For each of 6 crystals of space group Pnma that contain oxygen the table gives density and lattice parameter c from PBEsol calculations run in the unnamed plane-wave code.

```
crystal,density (g/cm³),c (Å)
SrSnO3,6.39,5.71
GaHO2,5.23,4.48
TeO3,6.09,5.03
MoO3,4.59,5.24
WO3,7.17,5.31
VO2,4.41,4.80
```

No crystal in the table exceeds WO3 in density (7.17 g/cm³), and none falls below VO2 (4.41 g/cm³). In this table, a larger lattice parameter c usually comes with a higher density. The tendency fails for SrSnO3 compared with WO3. Its lattice parameter c is larger (5.71 Å against 5.31 Å), but its density is lower (6.39 g/cm³ against 7.17 g/cm³).